Calculated densities of states near the Fermi level of crystals that contain molybdenum

Below are 7 crystals that contain molybdenum with their densities of states near the Fermi level, as calculated in VASP with AM05. The structures used here come from an earlier relaxation with PBEsol. The mean atomic mass column is taken from the formula rather than from the calculations.

| crystal | mean atomic mass (u) | DOS within 0.2 eV of the Fermi level (states/eV per atom) |
|---|---|---|
| Ba2NiMoS6 (Fm-3m) | 62 | 0.65 |
| AlMo3 (Pm-3n) | 79 | 0.43 |
| MoB4 (Immm) | 28 | 0.08 |
| MoSi2 (I4/mmm) | 51 | 0.09 |
| ZrWMoN3 (Imm2) | 69 | 0.49 |
| WMo2N (P6_3/mmc) | 97 | 0.68 |
| TiMoN2 (Pnnm) | 43 | 0.39 |

The highest density of states near the Fermi level in the table belongs to WMo2N (0.68 states/eV per atom), the lowest density of states near the Fermi level to MoB4 (0.08 states/eV per atom). There is a rough trend that the density of states near the Fermi level is higher where the mean atomic mass is higher. AlMo3 and Ba2NiMoS6 go the other way. Although the mean atomic mass of AlMo3 (79 u) is higher than that of Ba2NiMoS6 (62 u), the density of states near the Fermi level of AlMo3 (0.43 states/eV per atom) is lower than that of Ba2NiMoS6 (0.65 states/eV per atom). Looking at the 3 crystals that contain nitrogen, their density of states near the Fermi level averages 0.52 states/eV per atom. The other crystals average 0.31 states/eV per atom.